**Computed change in volume per atom, distance to the site's neighbours and maximum atomic spin moment for a set of point defects in crystals that contain aluminium**

Every value in the table below is a calculated one: VASP was used with PBE to obtain the change in volume per atom, distance to the site's neighbours and maximum atomic spin moment of 8 point defects in crystals that contain aluminium.

| crystal | crystal structure | defect | change in volume (%) | mean distance to neighbours (Å) | max. spin moment of an atom (μB) |
|---|---|---|---|---|---|
| Al5InN6 | Cm | C-doped, cell of 36 atoms | 0.899 | 2.0214 | 0.3 |
| AlGaO3 | C2/m | 16.7% Mg | 0.886 | 1.9403 | 0.1 |
| Al6C3N2 | R-3m | 16.7% O | 0.860 | 2.1674 | 0.0 |
| GaAlN2 | R-3m | 7.14% C | 1.116 | 2.0894 | 0.1 |
| VAlO4 | P6_3mc | Zn-doped, cell of 36 atoms | 2.441 | 1.9310 | 0.1 |
| VAlO3 | R3c | Sn-doped, cell of 40 atoms | 1.916 | 2.0849 | 2.0 |
| ScAlN2 | P3m1 | 11.1% Cd | 2.129 | 2.2802 | 0.2 |
| Al3GaInN5 | R3m | Hg-doped, cell of 40 atoms | 0.118 | 2.2327 | 0.2 |

In this table the change in volume per atom and the maximum atomic spin moment show no clear relation to each other. Of all the crystals in the table, Sn-doped VAlO3 has the largest maximum atomic spin moment, at 2.0 μB, and Al6C3N2 with 16.7% O the smallest maximum atomic spin moment, at 0.0 μB.